# Minimum direct gaps for a set of crystals of two elements

We ran r2SCAN+SOC calculations in VASP for 8 crystals of two elements and report their minimum direct gaps in the following table. The relaxation of the structures was carried out with r2SCAN, before the calculations reported here. The column with the mean atomic mass needs no calculation, since the formula fixes it.

```
crystal,minimum direct gap (eV),mean atomic mass (u)
ScN (WC type),0.19,29.5
Si3Ge (P-4m2),0.82,39.2
SiGe (C2/m),1.10,50.4
SiGe (P-6m2),0.51,50.4
SiGe3 (P-4m2),0.82,61.5
HfO2 (fluorite),4.30,70.2
CsF (rock salt),6.18,76.0
IrP2 (P2_1/c),1.61,84.7
```

The minimum direct gap ranges from 0.19 eV for ScN to 6.18 eV for CsF. In most cases, the crystal with the larger minimum direct gap also has the higher mean atomic mass. Compare Si3Ge and SiGe (P-6m2): Si3Ge has a larger minimum direct gap, 0.82 eV against 0.51 eV, and still its mean atomic mass of 39.2 u is lower than the 50.4 u of SiGe (P-6m2). If we take only the 4 crystals that contain germanium, the mean minimum direct gap is 0.81 eV, compared with 3.07 eV for the remaining ones.